Calculations with HSE06, carried out in VASP, provide the minimum direct gaps of the 9 crystals that contain zinc listed below. All crystal structures had been relaxed with PBE before the present calculations were made. It should be kept in mind that the mean atomic mass follows from the composition and was not calculated.

| crystal | structure | mean atomic mass (u) | minimum direct gap (eV) |
|---|---|---|---|
| Li2ZnO2 | P2_1/c | 22.3 | 3.9 |
| ZnSiN2 | Pna2_1 | 30.4 | 5.0 |
| ScZnGaO4 | R3m | 34.9 | 4.0 |
| Mg2ZnS3 | P3m1 | 35.0 | 3.7 |
| Li2Zn2AsP | R3m | 41.8 | 1.8 |
| Zn3CdSeS3 | Amm2 | 60.5 | 2.1 |
| Zn2CdHgS4 | P3m1 | 71.5 | 1.7 |
| Zn4HgTeSe4 | Imm2 | 90.6 | 1.3 |
| MgZn2CdTe4 | Pm | 97.2 | 2.0 |

The data indicate that minimum direct gap and mean atomic mass tend to move in opposite directions. A larger minimum direct gap is mostly accompanied by a lower mean atomic mass. The tendency is not followed by MgZn2CdTe4 and Zn2CdHgS4. Here MgZn2CdTe4 has the larger minimum direct gap, 2.0 eV compared with 1.7 eV, while its mean atomic mass of 97.2 u is higher than the value of 71.5 u for Zn2CdHgS4. Of the crystals in the table, ZnSiN2 has the largest minimum direct gap, at 5.0 eV, and Zn4HgTeSe4 has the smallest, at 1.3 eV.